Band gap and mean nearest-neighbour distance for a set of crystals that contain selenium

For 16 crystals that contain selenium, the following table gives the band gap and mean nearest-neighbour distance as calculated with r2SCAN in VASP. Unlike the other values, the mean atomic mass follows from the formula and requires no calculation.

```
crystal,band gap (eV),mean atomic mass (u),mean nearest-neighbour distance (Å)
MnSeO4 (Cmcm),1.1,33,1.727
Al2Cu2TeSeS2 (P1),1.7,56,2.354
ZnCuSe2 (R3m),0.0,72,2.396
GaCu2AgSe4 (I-42m),0.0,78,2.415
Cd3SeO2 (P-3m1),0.0,75,2.479
ZrSnPb2Se6 (Cm),1.0,110,2.595
Cd4TeSe2S (Pmm2),0.8,96,2.628
La2ScAlSe6 (Fm-3m),1.1,82,2.668
PtGe3TeSe3 (P4/mmm),0.0,97,2.750
Mg3ZnTe2Se2 (Cmmm),0.2,69,2.755
CaY4CdSe8 (F-43m),1.8,81,2.773
Y2Se3 (Immm),1.7,83,2.850
Zn2SnTe2Se (P-3m1),0.0,97,2.854
MgPb2Se2S (P3m1),0.6,105,2.885
SnPb4Se2S3 (I4mm),0.2,120,2.892
SnPb4Se5 (I4/mmm),0.3,134,3.051
```

SnPb4Se5 has the largest mean nearest-neighbour distance in the table, 3.051 Å, and MnSeO4 has the smallest, 1.727 Å. The mean nearest-neighbour distance and the mean atomic mass largely go together: a larger mean nearest-neighbour distance usually comes with a higher mean atomic mass. An exception is CaY4CdSe8: its mean nearest-neighbour distance of 2.773 Å is larger than that of ZrSnPb2Se6 (2.595 Å), while its mean atomic mass of 81 u is lower than that of ZrSnPb2Se6 (110 u). Mg3ZnTe2Se2 and GaCu2AgSe4 form a further exception: Mg3ZnTe2Se2 has the larger mean nearest-neighbour distance (2.755 Å against 2.415 Å), yet its mean atomic mass of 69 u is lower than the 78 u of GaCu2AgSe4.